Here we list band gap and formation energy for 7 crystals of space group Fm-3m that contain germanium. The calculations used PBEsol and were run in ABINIT. The mean atomic mass is given by the formula of each crystal. It is not a result of the calculations.

<table>
<tr><th>crystal</th><th>band gap (eV)</th><th>mean atomic mass (u)</th><th>formation energy (eV/atom)</th></tr>
<tr><td>In3Ge</td><td>0.000</td><td>104.27</td><td>0.0991</td></tr>
<tr><td>Cu7Ge</td><td>0.000</td><td>64.68</td><td>-0.0158</td></tr>
<tr><td>Ti2GeSnO6</td><td>1.280</td><td>38.31</td><td>-2.1827</td></tr>
<tr><td>HfTiGe2O6</td><td>1.696</td><td>46.76</td><td>-2.1342</td></tr>
<tr><td>TiGe2SnO6</td><td>1.830</td><td>40.78</td><td>-1.5524</td></tr>
<tr><td>Ca2HfGeO6</td><td>4.532</td><td>42.73</td><td>-2.8498</td></tr>
<tr><td>Sr2HfGeO6</td><td>4.625</td><td>52.24</td><td>-2.9278</td></tr>
</table>

The highest formation energy belongs to In3Ge (0.0991 eV/atom). The lowest formation energy belongs to Sr2HfGeO6 (-2.9278 eV/atom). The table shows a trend. Where the band gap is larger, the formation energy is mostly lower.

TiGe2SnO6 is an exception. Its band gap is larger than that of Ti2GeSnO6 (1.830 eV against 1.280 eV). Yet its formation energy is higher: -1.5524 eV/atom against -2.1827 eV/atom. The 3 crystals that contain hafnium have a mean formation energy of -2.6373 eV/atom. The others have a mean of -0.9130 eV/atom.

With PBEsol, calculated band gaps tend to be smaller than measured gaps.